Shear modulus and electron mean free path at 300 K for a set of crystals that contain tellurium

The values of shear modulus and electron mean free path at 300 K below were calculated, not measured. They cover 7 crystals that contain tellurium and were obtained with PBEsol in the unnamed plane-wave code.

```
crystal  structure  shear modulus (GPa)  electron mean free path at 300 K (nm)
Sc2GeTe       R-3m                41.82                                  20.59
PdTe2    CdI2 type                29.36                                   8.12
PdPtTe4      P-3m1                33.39                                   8.22
Sc2TeSe       R-3m                37.28                                   4.23
ZrTe     NiAs type                66.20                                  12.47
LaTe     rock salt                23.51                                   5.98
PtTe2    CdI2 type                39.49                                  10.25
```

Sc2GeTe has the longest electron mean free path at 300 K in the table, at 20.59 nm. Sc2TeSe has the shortest, at 4.23 nm. As a tendency, a longer electron mean free path at 300 K goes with a higher shear modulus. PdTe2 and Sc2TeSe go against the tendency. The electron mean free path at 300 K is longer for PdTe2, at 8.12 nm against 4.23 nm. Its shear modulus is still lower, at 29.36 GPa against 37.28 GPa.